The table below lists effective hole mass and band gap for 9 crystals of three elements, calculated with r2SCAN+rVV10 in VASP 6.6.1. The crystal structures had been relaxed with PBE before these calculations. The mean atomic mass is not a calculated result. It follows directly from the formula.

```
crystal	structure	mean atomic mass (u)	hole mass (mₑ)	band gap (eV)
CaCO3	R-3c	20.0	2.730	5.63
ZnCO3	R-3c	25.1	1.732	4.17
CdCO3	R-3c	34.5	1.776	3.12
Zr3Ti2O10	I4/mmm	35.3	0.649	1.73
Zr5SiN8	F-43m	42.6	0.743	1.06
LiCuCl2	P4/mmm	35.3	0.940	0.93
ScInSe3	Cm	79.3	0.470	0.91
Y3Sc2N5	R-3m	42.7	0.373	0.44
YIn4N5	Immm	61.8	0.535	0.38
```

There is a tendency for the mean atomic mass to go down as the effective hole mass goes up, with some exceptions. Compare CdCO3 and ZnCO3: effective hole mass 1.776 mₑ and 1.732 mₑ, mean atomic mass 34.5 u and 25.1 u. Here the crystal with the larger effective hole mass has the higher mean atomic mass, against the trend.